I ran PBEsol+D3(BJ) calculations in SIESTA for 9 nitrogen-doped crystals. The table gives their gap between filled and empty levels and maximum atomic spin moment. The crystal structures had been relaxed beforehand with PBEsol, a different method from the one used here.

| crystal | crystal structure | defect | gap between filled and empty levels (eV) | max. spin moment of an atom (μB) |
|---|---|---|---|---|
| Al4Bi2O9 | Pbam | N-doped, cell of 30 atoms | 0.31 | 0.85 |
| ZnCdSiO4 | I2_12_12_1 | N-doped, cell of 28 atoms | 0.91 | 0.71 |
| SiGeO4 | C2 | N-doped, cell of 36 atoms | 0.67 | 0.71 |
| AlInO3 | R32 | N-doped, cell of 40 atoms | 0.55 | 0.67 |
| LiAlO2 | R-3m | N-doped, −0.75% biaxial strain in the (0001) plane, cell of 28 atoms | 0.43 | 0.66 |
| GaInO3 | R32 | N-doped, cell of 40 atoms | 0.52 | 0.65 |
| MgO | rock salt | N-doped, cell of 32 atoms | 0.00 | 0.56 |
| MgZnO2 | R-3m | N-doped, −3% biaxial strain in the (0001) plane, cell of 28 atoms | 0.00 | 0.42 |
| Mg2ZnO3 | Immm | N-doped, cell of 30 atoms | 0.00 | 0.41 |

Crystals with a larger gap between filled and empty levels mostly have a larger maximum atomic spin moment as well. It is a tendency, not a strict rule. Compare N-doped AlInO3 with N-doped Al4Bi2O9. N-doped AlInO3 has the larger gap between filled and empty levels of the two, 0.55 eV against 0.31 eV. Its maximum atomic spin moment is still smaller, 0.67 μB against 0.85 μB.